## Young's modulus, longitudinal speed of sound and volume per atom of crystals of two elements

Calculated with PBE+D4 in CP2K, the Young's modulus, longitudinal speed of sound and volume per atom of 9 crystals of two elements are listed here.

| crystal | Young's modulus (GPa) | longitudinal speed of sound (km/s) | volume per atom (Å³) |
|---|---|---|---|
| InBi (Pmmn) | 49.26 | 2.84 | 29.7 |
| CuI (wurtzite) | 39.64 | 3.34 | 27.6 |
| InP (zinc blende) | 80.45 | 4.77 | 25.8 |
| InAs (Immm) | 74.00 | 3.95 | 23.0 |
| CuCl (wurtzite) | 28.08 | 3.93 | 19.2 |
| InN (zinc blende) | 135.01 | 5.40 | 15.9 |
| InN (rock salt) | 254.82 | 6.06 | 12.9 |
| SiC (R-3m) | 398.14 | 11.79 | 10.9 |
| SiC (wurtzite) | 450.99 | 12.17 | 10.3 |

Of all entries, SiC (wurtzite) has the highest Young's modulus (450.99 GPa) and CuCl the lowest (28.08 GPa). As a rule, though not in every case, the crystals with a higher Young's modulus also have a higher longitudinal speed of sound. InBi and CuCl go against this tendency. The Young's modulus of InBi is 49.26 GPa and that of CuCl is 28.08 GPa, but the longitudinal speed of sound of InBi, 2.84 km/s, is lower than that of CuCl, 3.93 km/s.